Here we summarize LDA calculations in VASP of the volume per atom and density for 12 crystals with the cubic perovskite structure that contain oxygen. Note that the mean atomic mass comes from the formula alone, not from the calculations.

```
crystal,mean atomic mass (u),volume per atom (Å³),density (g/cm³)
KPbO3,59,14.85,6.58
NaTiO3,24,11.10,3.56
LaGaO3,51,11.25,7.58
BaTlO3,78,15.21,8.51
SrCoO3,39,10.47,6.17
CaTiO3,27,11.04,4.09
KGeO3,32,10.77,4.92
KSnO3,41,13.34,5.12
TiHgO3,59,11.24,8.76
PbZrO3,69,14.16,8.12
KTaO3,54,12.41,7.17
NaMoO3,33,11.26,4.92
```

Of all the crystals listed, BaTlO3 has the largest volume per atom (15.21 Å³) and SrCoO3 the smallest (10.47 Å³). If you sort the crystals by mean atomic mass, the volume per atom mostly increases along with it, though a few crystals break the pattern. Compare TiHgO3 and KSnO3. The mean atomic mass is higher for TiHgO3 (59 u against 41 u), but the volume per atom of TiHgO3 is smaller (11.24 Å³ against 13.34 Å³), contrary to the trend. Comparing SrCoO3 with NaTiO3 gives a further exception. The mean atomic mass is higher for SrCoO3 (39 u against 24 u), but the volume per atom of SrCoO3 is smaller (10.47 Å³ against 11.10 Å³).